### Computed elastic constant C12 and elastic constant C13 for crystals of space group P-3m1

For 18 crystals of space group P-3m1, the table gives the elastic constant C12 and elastic constant C13 obtained from SevenNet-l3i5 calculations in SevenNet 0.13.0. Calculations of this kind do not show whether all of these crystals can be made, and some exist only on paper.

| crystal | C12 (GPa) | C13 (GPa) |
|---|---|---|
| Co2Ir | 280.2 | 149.33 |
| ZrHf2C2N | 147.5 | 142.42 |
| HfNbC2 | 136.3 | 137.28 |
| La2YAl3O9 | 122.4 | 103.81 |
| Cu2HgSiO4 | 122.4 | 118.83 |
| LaLuAl2O6 | 116.4 | 146.25 |
| CoAuAs2 | 106.8 | 69.58 |
| LaYMn2O6 | 103.6 | 117.45 |
| Sr3ZrTi2O9 | 100.2 | 103.59 |
| K3Ta2NbO9 | 99.1 | 125.18 |
| AlGaHg2O4 | 99.0 | 51.58 |
| AlInCu2O4 | 93.7 | 102.55 |
| Dy2CF2 | 91.3 | 75.19 |
| Mn3Zn2Au | 89.8 | 69.11 |
| Cd2HgF6 | 74.3 | 81.89 |
| ZrCrSb2 | 57.8 | 50.88 |
| AlInCu2Se4 | 31.2 | 39.79 |
| RbAgBr2 | 18.9 | 16.50 |

Crystals with a higher elastic constant C12 mostly have a higher elastic constant C13 as well. The tendency does not hold for AlGaHg2O4 and Cd2HgF6. Of the two, AlGaHg2O4 has the higher elastic constant C12 (99.0 GPa against 74.3 GPa), while its elastic constant C13 is lower: 51.58 GPa against 81.89 GPa. Of all entries, Co2Ir shows the highest elastic constant C12 and RbAgBr2 the lowest, with 280.2 GPa and 18.9 GPa respectively.